Summary of mean nearest-neighbour distance and surface energy for films with (11-20) faces

The following table summarises mean nearest-neighbour distance and surface energy for 9 films with (11-20) faces. The values were computed in VASP at the r2SCAN level.

| crystal | crystal structure | film | mean nearest-neighbour distance (Å) | surface energy (J/m²) |
|---|---|---|---|---|
| CdPb4Te4S(11-20) | R3m | 8.8 Å | 2.896 | 0.205 |
| K4HgP2(11-20) | R-3m | 5.6 Å | 2.850 | 0.273 |
| Al2InSb3(11-20) | P3m1 | 4.4 Å | 2.654 | 0.464 |
| VGe2Sb(11-20) | R3m | 3.6 Å | 2.407 | 0.663 |
| Y2C(11-20) | R-3m | 10.7 Å | 2.342 | 1.393 |
| CrCuS2(11-20) | R3m | 3.5 Å | 2.223 | 0.588 |
| ZrHf2CN(11-20) | R3m | 9.7 Å | 2.152 | 2.701 |
| LuB2(11-20) | P6/mmm | 9.6 Å | 2.040 | 2.627 |
| AlB2(11-20) | P6/mmm | 4.5 Å | 1.905 | 2.316 |

A higher surface energy mostly goes with a smaller mean nearest-neighbour distance. The tendency does not hold for ZrHf2CN(11-20) compared with AlB2(11-20). With surface energy values of 2.701 J/m² and 2.316 J/m², their mean nearest-neighbour distances are 2.152 Å and 1.905 Å, so the mean nearest-neighbour distance of ZrHf2CN(11-20) is larger.